## Crystals of space group P4_12_12: lattice parameter a, formation energy and density

Below you'll find 7 crystals of space group P4_12_12 with their lattice parameter a, formation energy and density. These are calculated values. The method was SevenNet-l3i5, run in SevenNet. Mean atomic mass needs no calculation here. The formula alone gives it.

```
crystal	a (Å)	formation energy (eV/atom)	mean atomic mass (u)	density (g/cm³)
SiO2	5.09	-2.799	20	2.16
LiAlO2	5.23	-2.744	16	2.53
LiGaO2	5.38	-2.019	27	3.86
GeO2	5.10	-1.614	35	3.66
BaPt2S3	6.90	-1.004	104	7.03
BaPt2Se3	7.22	-0.899	127	7.63
BaPt2Te3	7.55	-0.786	152	7.67
```

The lattice parameter a of BaPt2Te3 is the largest here, 7.55 Å. The lattice parameter a of SiO2 is the smallest, 5.09 Å. Crystals with a larger lattice parameter a mostly have a higher density as well. It is a tendency, not a strict rule. LiAlO2 is one case that doesn't fit. Its lattice parameter a of 5.23 Å is larger than the 5.10 Å of GeO2. Its density of 2.53 g/cm³ is lower than the 3.66 g/cm³ of GeO2.